Logged here are 17 crystals that contain rubidium with their band gaps, computed at the HSE06@PBE level using GPAW 26.7.0. The crystal structures had been relaxed beforehand with PBE. The column of mean atomic mass comes from the chemical formula, not from the calculations.

```
crystal               mean atomic mass (u)  band gap (eV)
RbKZn2F6 (Fm-3m)                      36.9          6.098
CsRbCl2 (R-3m)                        72.3          6.089
Cs3RbBr2Cl2 (I4/mmm)                  89.4          5.524
RbAlH4 (I-4m2)                        19.4          5.154
RbAlO2 (Fd-3m)                        36.1          4.973
RbYHf2O6 (P4/mmm)                     62.7          4.829
CsRbLi4I6 (C2/m)                      84.0          4.464
RbTaO3 (P4mm)                         62.9          4.175
Rb4PdPtF12 (R-3m)                     48.4          3.752
CsRbLu2Se4 (P-1)                     110.5          2.831
RbLuTeSe (Pmm2)                      116.8          2.354
RbKAu6S4 (Cm)                        119.6          2.104
RbSb2S4 (P-1)                         65.3          2.078
Rb2SnPbCl6 (P4/mmm)                   71.0          1.937
Rb3KSeS4 (R3m)                        55.9          1.863
Rb2K2SeS4 (Cmm2)                      50.7          1.808
RbNaGeAs2 (Ima2)                      66.2          1.318
```

The largest band gap in the table belongs to RbKZn2F6 (6.098 eV), and the smallest to RbNaGeAs2 (1.318 eV). Sorting by mean atomic mass does not bring the band gap into any recognisable order here. Mean atomic mass hardly separates CsRbCl2 from Rb2SnPbCl6 (72.3 u and 71.0 u), whereas band gap does so clearly (6.089 eV and 1.937 eV). Taking only the 4 crystals that contain sulfur gives a mean band gap of 1.963 eV. The rest of the table gives 4.115 eV.